### Gap between filled and empty levels, maximum atomic spin moment and distance to the site's neighbours of germanium-doped crystals that contain selenium

The table lists gap between filled and empty levels, maximum atomic spin moment and distance to the site's neighbours for 6 germanium-doped crystals that contain selenium, all calculated at the r2SCAN level with the unnamed plane-wave code.

| crystal | crystal structure | defect | gap between filled and empty levels (eV) | max. spin moment of an atom (μB) | mean distance to neighbours (Å) |
|---|---|---|---|---|---|
| ZnAlGaSe4 | I-4 | Ge-doped, cell of 35 atoms | 0.40 | 0.16 | 2.54 |
| LaGaSe2O | Pca2_1 | Ge-doped, cell of 40 atoms | 0.37 | 0.17 | 2.52 |
| BeSe | zinc blende | Ge-doped, cell of 54 atoms | 0.00 | 0.45 | 2.31 |
| MgSe | rock salt | Ge-doped, cell of 54 atoms | 0.00 | 0.76 | 2.78 |
| MgAlInSe4 | I-4 | Ge-doped, cell of 56 atoms | 0.34 | 0.17 | 2.53 |
| Ga2TeSe2 | I4_1md | Ge-doped, cell of 40 atoms | 0.35 | 0.21 | 2.61 |

Averaged over the 3 crystals that contain gallium, the gap between filled and empty levels is 0.37 eV, against 0.11 eV for the rest. Broadly, where the gap between filled and empty levels is larger, the maximum atomic spin moment is smaller. Ge-doped Ga2TeSe2 and Ge-doped MgAlInSe4 go against this: Ge-doped Ga2TeSe2 has the larger gap between filled and empty levels (0.35 eV against 0.34 eV), yet its maximum atomic spin moment is larger, 0.21 μB against 0.17 μB.